## Table of formation energy and band gap for crystals that contain scandium

This entry records formation energy and band gap of 11 crystals that contain scandium. The values were calculated with PBEsol, using Quantum ESPRESSO 7.5. Unlike the other columns, the mean atomic mass followed directly from the formula.

```
crystal     structure  mean atomic mass (u)  formation energy (eV/atom)  band gap (eV)
SrCaScGeO6      F-43m                  34.1                       -2.66          0.000
Sc3InN4         P-6m2                  38.2                       -1.44          1.321
Sc2GaN3        P4/mmm                  33.6                       -1.40          0.152
ScAl6GaN8          Pm                  24.3                       -1.38          3.602
Sc2GaN3            Pm                  33.6                       -1.29          2.420
ScBN2            Amm2                  20.9                       -1.20          0.000
ScIr        CsCl type                 118.6                       -1.02          0.000
Sc2BN3          P-3m1                  23.8                       -0.94          0.000
ScGa2In3N6         Cm                  51.1                       -0.47          0.791
ScGaIn2P4        P3m1                  58.5                       -0.39          0.875
Sc2CoSiP4       P-6m2                  37.6                       -0.22          0.000
```

The 5 crystals that contain gallium had a mean band gap of 1.568 eV, the others one of 0.220 eV. Sorting by band gap gave no clear order in formation energy.